Here we turn to 6 crystals that contain nitrogen. Their mean nearest-neighbour distance, maximum atomic spin moment and formation energy, as calculated with PBE in VASP, are listed in the table that follows.

```
crystal,structure,mean nearest-neighbour distance (Å),max. spin moment of an atom (μB),formation energy (eV/atom)
HfVN2,Pmmm,2.19,1.78,-1.36
Ti2TaN3,P-6m2,2.18,0.43,-1.32
NbCrMo4N6,P3m1,2.15,1.30,-0.52
CrWN2,Imm2,2.07,1.57,-0.37
CrWCN,R3m,2.04,1.31,-0.08
Li3FeN2,Ibam,2.00,0.80,-0.42
```

- Of the crystals in the table, CrWCN has the highest formation energy, -0.08 eV/atom, and HfVN2 the lowest, -1.36 eV/atom.
- On the whole, crystals with a larger mean nearest-neighbour distance tend to have a lower formation energy, although the trend is not without exceptions.
- The tendency does not hold for CrWN2 and Li3FeN2. With a larger mean nearest-neighbour distance (2.07 Å against 2.00 Å), CrWN2 still has a higher formation energy (-0.37 eV/atom against -0.42 eV/atom).
- Splitting the table into the 3 crystals that contain chromium and those that do not, we find mean values of the formation energy of -0.32 eV/atom and -1.03 eV/atom respectively.